Computed band gaps in crystals that contain sodium

We calculated the band gaps of 15 crystals that contain sodium with r2SCAN+D3(BJ) in GPAW 26.7.0 and give the results in the table. These values rest on structures relaxed earlier with r2SCAN. Mean atomic masses are given for comparison. They follow from the formula and are not an output of the calculations.

```
crystal        structure  band gap (eV)  mean atomic mass (u)
CsNa2Bi          Heusler          0.675                 96.97
NaSr2SiBr           P4mm          0.000                 61.24
NaSr2SiCl           P4mm          0.000                 52.35
NaSbS2            P4/mmm          0.000                 52.22
NaSbS2              C2/c          1.116                 52.22
Na6ZnSe4          P6_3mc          2.296                 47.20
Na2SrGeS4          I-42m          2.930                 41.81
Na2Se       antifluorite          2.665                 41.65
Na6ZnSe2S2        Cmc2_1          2.446                 38.67
Na6ZnS4           P6_3mc          2.753                 30.14
Na2S3             Cmc2_1          1.475                 28.43
Na2GeO3           Cmc2_1          3.775                 27.77
Na2SiO3           Cmc2_1          4.681                 20.34
NaN3                R-3m          4.420                 16.25
NaH            rock salt          4.413                 12.00
```

The mean band gap is 0.977 eV for the 3 crystals that contain strontium and 2.560 eV for those that do not. The band gap and the mean atomic mass tend to run against each other. A larger band gap usually comes with a lower mean atomic mass. Compare Na2SrGeS4 and Na2S3: the band gap is 2.930 eV for Na2SrGeS4 and 1.475 eV for Na2S3, while the mean atomic mass is 41.81 u and 28.43 u. So here the larger band gap goes with the higher mean atomic mass.